**Ionisation energy and minimum direct gap of films with (110) faces**

The table below lists the ionisation energy and minimum direct gap of 17 films with (110) faces, calculated with r2SCAN in GPAW.

```
crystal       crystal structure              film  ionisation energy (eV)  minimum direct gap (eV)
SiO2(110)                 I-42d             7.1 Å                    8.32                    4.409
HfSnO4(110)              I4_1md             4.8 Å                    8.09                    2.979
BiVO4(110)             I4_1/amd             5.2 Å                    8.03                    3.644
MgSe(110)           zinc blende            12.6 Å                    6.50                    3.432
NaBr(110)             rock salt             6.3 Å                    6.05                    4.194
ZnSe(110)           zinc blende            12.0 Å                    5.95                    2.256
AlAs(110)           zinc blende            12.2 Å                    5.62                    1.956
Cs2IBr(110)              P4/mmm            15.5 Å                    5.34                    4.372
HgCdTe2(110)             Pmc2_1            11.9 Å                    5.32                    1.131
MgTe(110)             rock salt             4.2 Å                    5.19                    2.027
InSb(110)           zinc blende             9.4 Å                    4.80                    1.090
Si3Ge(110)                 Cmcm  19.0 Å, H-capped                    4.75                    1.074
Pb2TeSe(110)               P4mm             9.5 Å                    4.70                    0.832
Ge(110)                    Ia-3   7.4 Å, H-capped                    4.59                    0.848
TiCoBi(110)        half-Heusler             4.2 Å                    4.21                    0.516
ZrCoBi(110)        half-Heusler            11.0 Å                    4.05                    0.318
C(110)                  diamond   3.8 Å, H-capped                    3.91                    3.176
```

In most cases, the crystal with the higher ionisation energy also has the larger minimum direct gap. Compare InSb(110) and C(110): InSb(110) has a higher ionisation energy, 4.80 eV against 3.91 eV, and still its minimum direct gap of 1.090 eV is smaller than the 3.176 eV of C(110).

At the top of the range in ionisation energy sits SiO2(110) with 8.32 eV, and at the bottom C(110) with 3.91 eV. Although the ionisation energy of Cs2IBr(110) (5.34 eV) is close to that of HgCdTe2(110) (5.32 eV), their minimum direct gap differs clearly, 4.372 eV for Cs2IBr(110) and 1.131 eV for HgCdTe2(110). If we take only the 3 crystals that contain oxygen, the mean ionisation energy is 8.15 eV, compared with 5.07 eV for the remaining ones.